Using MACE and MACE-MPA-0, I worked out the Poisson's ratio and density of 16 crystals that contain aluminium. The results are gathered in the table.

| crystal | Poisson's ratio | density (g/cm³) |
|---|---|---|
| AlRuBi2O6 (R3) | 0.3328 | 8.723 |
| AlGa7As7P (Cm) | 0.2929 | 4.764 |
| Al2Ga2GeSb2Te (C2) | 0.2927 | 4.626 |
| AlBPN (P3m1) | 0.2613 | 2.928 |
| Al2CoAg (P4/mmm) | 0.3319 | 6.641 |
| TiTaAl2 (Cmmm) | 0.3139 | 7.191 |
| AlGaO3 (R32) | 0.2774 | 5.149 |
| Al8CoCu3 (C2) | 0.3389 | 4.422 |
| AlFe6SnC2 (Fm-3m) | 0.2699 | 7.551 |
| Al4SbPN2 (Pm) | 0.3415 | 3.664 |
| AlCo4SiO8 (F-43m) | 0.3579 | 4.939 |
| AlGaS3 (R-3) | 0.3820 | 3.507 |
| Al5Ni2CuPtIr (Cm) | 0.3015 | 8.104 |
| TiAl4W (Amm2) | 0.3208 | 6.159 |
| Zr6AlSnC2 (Fm-3m) | 0.2847 | 6.373 |
| LuAlGa2O6 (R3) | 0.3098 | 6.969 |

Here the density and the Poisson's ratio appear to go their own ways.